## Crystals that contain chlorine compared by maximum zone-centre phonon frequency without LO shift and Poisson's ratio

For 11 crystals that contain chlorine, the maximum zone-centre phonon frequency without LO shift and Poisson's ratio were calculated with SevenNet-0, using SevenNet 0.13.0. The results are collected in the table that follows.

| crystal | structure | max. phonon at Γ, no LO shift (cm⁻¹) | Poisson's ratio |
|---|---|---|---|
| Ca2ClF3 | R3m | 344.11 | 0.2983 |
| Sr2TiN2Cl2 | I4/mmm | 431.90 | 0.2286 |
| Ti2NClF2 | Pmmm | 506.35 | 0.3106 |
| Na2V3Cl8 | R-3m | 255.42 | 0.3498 |
| Pb2ClF3 | R3m | 293.78 | 0.3345 |
| Cs4TiGeCl12 | R-3m | 328.75 | 0.3692 |
| Na2Hf3Cl8 | R-3m | 268.40 | 0.3185 |
| NaCl | rock salt | 148.53 | 0.2705 |
| LaLuPCl | R3m | 301.89 | 0.3289 |
| HfNbCl6 | Fm-3m | 356.02 | 0.3089 |
| Sr2SiN2Cl2 | C2/m | 1057.05 | 0.3218 |

In this table, the maximum zone-centre phonon frequency without LO shift and the Poisson's ratio show no clear relation to each other. Averaged over the 3 crystals that contain nitrogen, the maximum zone-centre phonon frequency without LO shift is 665.10 cm⁻¹. For the remainder, the average is 287.11 cm⁻¹. The maximum zone-centre phonon frequency without LO shift ranges from 148.53 cm⁻¹ for NaCl to 1057.05 cm⁻¹ for Sr2SiN2Cl2.